## Density, formation energy and volume per atom of crystals of space group P-3m1

VASP calculations with PBE gave the density, formation energy and volume per atom of the 8 crystals of space group P-3m1 tabulated below. Unlike the other columns, the mean atomic mass comes from the formula alone.

```
crystal,density (g/cm³),mean atomic mass (u),formation energy (eV/atom),volume per atom (Å³)
LaMg2In9,6.4,101.7,-0.1518,26.4
Zr2HfSe6,6.5,92.8,-0.9962,23.8
NiCuSn2,8.1,89.9,-0.1449,18.4
HfMoN2,11.4,75.6,-0.8549,11.0
Mn3Cu3Sn2,8.3,74.1,0.0881,14.8
ZrMo2N3,8.4,54.2,-0.6350,10.8
Al5CoAg2,5.4,51.2,-0.0983,15.7
Lu2Mg9Sc,3.5,51.1,-0.0235,24.0
```

The highest density belongs to HfMoN2 (11.4 g/cm³), the lowest density to Lu2Mg9Sc (3.5 g/cm³). Crystals with a larger volume per atom mostly have a lower density.

Against this, Zr2HfSe6 has a larger volume per atom than Al5CoAg2 (23.8 Å³ against 15.7 Å³) but a higher density (6.5 g/cm³ against 5.4 g/cm³). Compared with Al5CoAg2, Zr2HfSe6 has a larger volume per atom yet a higher density. The cause is its higher mean atomic mass, 92.8 u against 51.2 u.

PBE usually gives volumes slightly larger than measured, and so densities slightly too low.